## Band gap, surface energy and electron affinity of films that contain selenium, calculated values

The following table reports calculated band gap, surface energy and electron affinity for 16 films that contain selenium. The calculations were made with PBEsol, and GPAW was used throughout.

```
crystal             crystal structure    film  band gap (eV)  surface energy (J/m²)  electron affinity (eV)
K4TeSe(11-20)                    R-3m  11.1 Å            1.8                    0.2                   1.941
Cd5Te4Se(010)                     R3m   9.1 Å            1.4                    0.3                   3.975
Zn2HgSe3(100)                    Imm2   8.2 Å            1.3                    0.3                   4.271
Cd3TeSe2(11-20)                  P3m1   6.6 Å            1.4                    0.3                   4.066
GeSnTeSe(11-20)                   R3m   8.4 Å            0.6                    0.3                   4.107
Cd3Se2S(010)                     Imm2  12.7 Å            1.2                    0.3                   4.537
PbSe(110)                   rock salt   8.6 Å            1.0                    0.4                   3.686
MgCdSeS(11-20)                    R3m   4.2 Å            2.6                    0.4                   3.622
Pb3TeSe2(010)                    C2/c  19.8 Å            0.2                    0.4                   4.403
RbLiSe(100)                    P4/nmm   6.8 Å            1.9                    0.4                   2.174
MgSe(10-10)                  wurtzite   3.7 Å            3.1                    0.4                   3.083
Ge3Sn3Te3SeS2(010)                 Cm   6.2 Å            0.4                    0.4                   4.082
HgPb3Te3Se(010)                  Amm2   6.1 Å            0.6                    0.4                   3.976
Ga2SeS(100)                    Pmn2_1   5.6 Å            0.3                    0.7                   5.110
Te5Se(100)                         C2  17.6 Å            0.4                    0.7                   4.482
NaLiAl2Se4(010)                C222_1   9.6 Å            1.1                    0.9                   3.480
```

The largest band gap in the table belongs to MgSe(10-10) (3.1 eV). The smallest is that of Pb3TeSe2(010) (0.2 eV). Taken as a whole, the table shows a smaller band gap for crystals whose electron affinity is larger.

An exception is found in Cd3Se2S(010) and Ge3Sn3Te3SeS2(010). The electron affinity of Cd3Se2S(010) is larger (4.537 eV against 4.082 eV), but its band gap, at 1.2 eV, is larger than that of Ge3Sn3Te3SeS2(010), at 0.4 eV. Another departure concerns Zn2HgSe3(100) and HgPb3Te3Se(010). Although Zn2HgSe3(100) possesses the larger electron affinity of the two, 4.271 eV as opposed to 3.976 eV, its band gap of 1.3 eV is larger than that of HgPb3Te3Se(010), which is 0.6 eV. Although the electron affinity of PbSe(110) (3.686 eV) is close to that of MgCdSeS(11-20) (3.622 eV), their band gaps differ markedly: 1.0 eV against 2.6 eV. Taking separately the 3 crystals that contain lead, one obtains a mean band gap of 0.6 eV. The remaining crystals give 1.3 eV.